The volume per atom and density of 13 crystals of space group P-6m2 were calculated with PET-OMat-S in UPET 0.3.1 and are listed below.

| crystal | volume per atom (Å³) | density (g/cm³) |
|---|---|---|
| Zn2TeSe | 21.82 | 6.418 |
| AgPd2Sn | 19.97 | 9.133 |
| In2CuAg | 19.77 | 8.422 |
| Th2Co3Au | 19.73 | 11.755 |
| VIn2CS | 19.33 | 5.578 |
| Ti6GaPb | 17.59 | 6.657 |
| Hf4AlGeC2 | 16.36 | 10.629 |
| PdPt5 | 15.64 | 19.147 |
| ZrRu6Si3Ge3 | 15.24 | 8.379 |
| Sc3AlN4 | 12.80 | 3.533 |
| Al2Ga2Ni7 | 12.35 | 7.384 |
| TaNb5N6 | 10.90 | 9.261 |
| HfW5N6 | 10.47 | 15.623 |

There is no clear relation between the volume per atom and the density of these crystals. To obtain the density in g/cm³, divide the mean atomic mass (in u) by the volume per atom (in Å³) and multiply by 1.6605.

Average volume per atom of the 3 crystals that contain nitrogen: 11.39 Å³. Of the others: 17.78 Å³. Range of the volume per atom: from 10.47 Å³ for HfW5N6 to 21.82 Å³ for Zn2TeSe.